Bulk modulus and density of crystals of four elements

The bulk modulus and density were calculated for 11 crystals of four elements. The method is MACE-MPA-0. The program is MACE.

| crystal | structure | bulk modulus (GPa) | density (g/cm³) |
|---|---|---|---|
| Si2GeSn3O12 | P1 | 23.69 | 3.87 |
| VCo4W3P4 | Pm | 257.43 | 11.25 |
| Ta3CoW2Mo3 | R3 | 261.90 | 14.37 |
| NiIrSiGe | Pmc2_1 | 169.42 | 10.36 |
| Sc3Hf3FeTe2 | Amm2 | 76.26 | 8.44 |
| Mg2Zn2TeSe3 | R3m | 44.92 | 4.16 |
| ZnBeCd2Se4 | Pm | 51.60 | 5.10 |
| CoHgPt2O4 | P2/m | 124.45 | 11.56 |
| ZrHfTi2Se8 | Pm | 57.42 | 6.16 |
| Ga8SbAsP6 | Cm | 73.68 | 4.40 |
| SiGePbC | I2_12_12_1 | 68.34 | 6.90 |

The density is highest for Ta3CoW2Mo3 (14.37 g/cm³) and lowest for Si2GeSn3O12 (3.87 g/cm³). The density and the bulk modulus tend to rise together. A higher density mostly goes with a higher bulk modulus. ZrHfTi2Se8 is an exception. Its density is higher than that of Ga8SbAsP6 (6.16 g/cm³ against 4.40 g/cm³). But its bulk modulus is lower: 57.42 GPa against 73.68 GPa. Mean density of the 3 crystals that contain cobalt: 12.39 g/cm³. Mean density of the others: 6.17 g/cm³.